For 9 crystals of two elements I ran r2SCAN calculations in the unnamed plane-wave code to get the Fermi velocity and density of states near the Fermi level. The values are in the table. Geometries: relaxed earlier with LDA, then kept fixed for these calculations. I took the mean atomic mass from the formula, not from the calculations.

```json
[
  {"crystal": "WMo2", "structure": "CdI2 type", "mean Fermi velocity (×10⁵ m/s)": 8.231, "mean atomic mass (u)": 125.2, "DOS within 0.2 eV of the Fermi level (states/eV per atom)": 0.495},
  {"crystal": "NiCu3", "structure": "R-3m", "mean Fermi velocity (×10⁵ m/s)": 5.839, "mean atomic mass (u)": 62.3, "DOS within 0.2 eV of the Fermi level (states/eV per atom)": 0.478},
  {"crystal": "CoPt", "structure": "R-3m", "mean Fermi velocity (×10⁵ m/s)": 4.606, "mean atomic mass (u)": 127.0, "DOS within 0.2 eV of the Fermi level (states/eV per atom)": 0.839},
  {"crystal": "FeNi", "structure": "CsCl type", "mean Fermi velocity (×10⁵ m/s)": 3.377, "mean atomic mass (u)": 57.3, "DOS within 0.2 eV of the Fermi level (states/eV per atom)": 1.203},
  {"crystal": "Ni3Pd", "structure": "Pmm2", "mean Fermi velocity (×10⁵ m/s)": 2.057, "mean atomic mass (u)": 70.6, "DOS within 0.2 eV of the Fermi level (states/eV per atom)": 1.603},
  {"crystal": "FePt", "structure": "CsCl type", "mean Fermi velocity (×10⁵ m/s)": 3.968, "mean atomic mass (u)": 125.5, "DOS within 0.2 eV of the Fermi level (states/eV per atom)": 1.026},
  {"crystal": "CoGe", "structure": "NiAs type", "mean Fermi velocity (×10⁵ m/s)": 5.469, "mean atomic mass (u)": 65.8, "DOS within 0.2 eV of the Fermi level (states/eV per atom)": 0.507},
  {"crystal": "Co3Pd", "structure": "Pmm2", "mean Fermi velocity (×10⁵ m/s)": 3.662, "mean atomic mass (u)": 70.8, "DOS within 0.2 eV of the Fermi level (states/eV per atom)": 0.661},
  {"crystal": "Mn3Pd", "structure": "Pmm2", "mean Fermi velocity (×10⁵ m/s)": 2.385, "mean atomic mass (u)": 67.8, "DOS within 0.2 eV of the Fermi level (states/eV per atom)": 1.169}
]
```

The density of states near the Fermi level and the Fermi velocity tend to move in opposite directions in this table, although a few rows break the pattern. I note WMo2 as an exception. Against NiCu3, it has the higher density of states near the Fermi level (0.495 states/eV per atom against 0.478 states/eV per atom), while its Fermi velocity is higher (8.231 ×10⁵ m/s against 5.839 ×10⁵ m/s). The density of states near the Fermi level runs from 0.478 states/eV per atom for NiCu3 up to 1.603 states/eV per atom for Ni3Pd.